The table gives calculated values of the formation energy, volume per atom and density for 9 crystals that contain tin. The calculations were done in VASP with rev-vdW-DF2.

```
crystal             formation energy (eV/atom)  volume per atom (Å³)  density (g/cm³)
CaZnSnO3 (P4mm)                          -1.81                 15.61            4.827
TiSnSe3S (Pm)                            -0.75                 23.51            5.127
GeSn2Se4S2 (P3m1)                        -0.31                 24.09            5.286
ZnCuSn2O4 (P4mm)                         -1.11                 16.64            5.368
Sn2TeSe (Pmc2_1)                         -0.36                 29.96            6.152
PtReSnS6 (P3m1)                          -0.39                 19.76            6.466
Ga2Sn2O5 (P-3m1)                         -1.37                 12.82            6.577
MoSnTe2Se2 (P-6m2)                       -0.16                 25.14            6.910
Ta5Ge3Sn3C5 (P3m1)                        0.46                 17.77            8.987
```

Of the crystals in the table, Ta5Ge3Sn3C5 has the highest formation energy, at 0.46 eV/atom, and CaZnSnO3 has the lowest formation energy, at -1.81 eV/atom. On the whole, the formation energy tends to be higher where the volume per atom is larger. Sn2TeSe and Ta5Ge3Sn3C5 go against this tendency. Sn2TeSe has the larger volume per atom of the two (29.96 Å³ against 17.77 Å³), but its formation energy (-0.36 eV/atom) is lower than that of Ta5Ge3Sn3C5 (0.46 eV/atom). A mean formation energy of -1.43 eV/atom is found for the 3 crystals that contain oxygen, while the other crystals have a mean of -0.25 eV/atom.